We begin with a table of 11 films with (10-10) faces, giving the ionisation energy, minimum direct gap and electron affinity of each as calculated with r2SCAN in the unnamed program. All geometries were taken from earlier relaxations with PBE.

```
crystal	crystal structure	film	ionisation energy (eV)	minimum direct gap (eV)	electron affinity (eV)
HgTe(10-10)	P3_221	13.7 Å	4.98	0.959	4.016
MgZn3CdGeO6(10-10)	–	10 Å, Ge at the surface	5.90	1.684	4.266
Ge(10-10)	R-3	6.5 Å, H-capped	5.01	1.119	3.938
Ga6Sb3AsP2(10-10)	P31m	6.2 Å	5.26	1.167	4.570
Ga5InAs3P3(10-10)	P31m	18.1 Å	5.20	1.327	3.870
CdS(10-10)	wurtzite	14.5 Å	6.21	1.743	4.470
Al5InN6(10-10)	P31m	9.6 Å	6.26	2.830	3.427
CdPbTe2(10-10)	R-3m	3.9 Å	4.35	0.541	4.002
MgZn3Cd2O6(10-10)	–	10 Å, Cd at the surface	5.96	1.486	4.471
Cd6TeSe2S3(10-10)	P31m	19.5 Å	5.87	1.409	4.460
SiGe(10-10)	R-3m	4.6 Å, H-capped	5.27	2.265	3.006
```

The electron affinity is largest for Ga6Sb3AsP2(10-10) (4.570 eV) and smallest for SiGe(10-10) (3.006 eV). In this table there is no clear relation between the electron affinity and the minimum direct gap. Averaged over the 5 crystals that contain cadmium, the electron affinity comes to 4.334 eV, compared with 3.804 eV for the rest.